### Work function and density of states near the Fermi level computed for a set of films with (001) faces

For 16 films with (001) faces, the work function and density of states near the Fermi level were calculated with HSE06 in the unnamed plane-wave code and are given in the table. Structure relaxation had been done separately with r2SCAN.

```
crystal        crystal structure    film  work function (eV)  DOS within 0.2 eV of the Fermi level (states/eV per atom)
CrAl(001)                 P4/nmm  11.6 Å                3.25                                                       0.13
MgCu4P2(001)            P4_2/mnm   9.3 Å                5.06                                                       0.13
BaPt4Si4(001)               I4/m   9.2 Å                4.07                                                       0.28
HfCo4Ge6(001)              I-42m  12.8 Å                5.10                                                       0.29
InAu3Sb2(001)             I4/mmm   8.6 Å                4.59                                                       0.34
CuPSe(001)                  Pnma  10.7 Å                5.34                                                       0.36
Ti2AlO5(001)                Cmcm   4.8 Å                3.42                                                       0.36
LaRhSi(001)                P2_13  12.7 Å                3.20                                                       0.45
V4Pd5(001)                I4/mmm   7.4 Å                4.29                                                       0.53
AuO(001)                    C2/c  10.2 Å                5.99                                                       0.56
V3Cu2(001)                I4/mmm  13.7 Å                4.53                                                       0.62
Sr2AlO4(001)              I4/mmm   6.2 Å                4.62                                                       0.66
AlPd8(001)                I4/mmm   7.7 Å                4.95                                                       0.70
Nb2W(001)                 I4/mmm  19.4 Å                3.89                                                       0.75
V4W3(001)                 I4/mmm  10.6 Å                4.23                                                       0.76
NbPt8(001)                I4/mmm   7.8 Å                5.25                                                       0.79
```

The work function and the density of states near the Fermi level appear unrelated across these crystals.